## Table of density and volume per atom for crystals that contain titanium

The table lists the density and volume per atom of 8 crystals that contain titanium, which we calculate with r2SCAN in GPAW. The column of mean atomic masses needs no calculation, since the formula fixes it. Whether all of these crystals can be made lies outside what such calculations show, and some are known only on paper.

| crystal | density (g/cm³) | volume per atom (Å³) | mean atomic mass (u) |
|---|---|---|---|
| ZrTiSi4 (C2/m) | 4.5 | 15.552 | 41.9 |
| Ti2TaSiC2 (P-6m2) | 7.4 | 12.278 | 54.8 |
| Ti3Ta3Al2C4 (P3m1) | 8.4 | 12.977 | 65.7 |
| TiRuBi2O6 (C2/m) | 8.7 | 12.725 | 66.3 |
| TiNb (P-6m2) | 6.5 | 17.901 | 70.4 |
| Hf2TiNbSi4 (Pmmm) | 7.8 | 16.336 | 76.3 |
| TiSb (rock salt) | 6.5 | 21.731 | 84.8 |
| Zr2TiTa5Si4 (Cmm2) | 10.3 | 16.705 | 104.0 |

In most cases, a larger volume per atom goes with a higher mean atomic mass. ZrTiSi4 and TiRuBi2O6 go against this tendency: ZrTiSi4 has the larger volume per atom (15.552 Å³ against 12.725 Å³), yet its mean atomic mass is lower, 41.9 u against 66.3 u. TiSb has the largest volume per atom in the table, 21.731 Å³, and Ti2TaSiC2 has the smallest volume per atom, 12.278 Å³.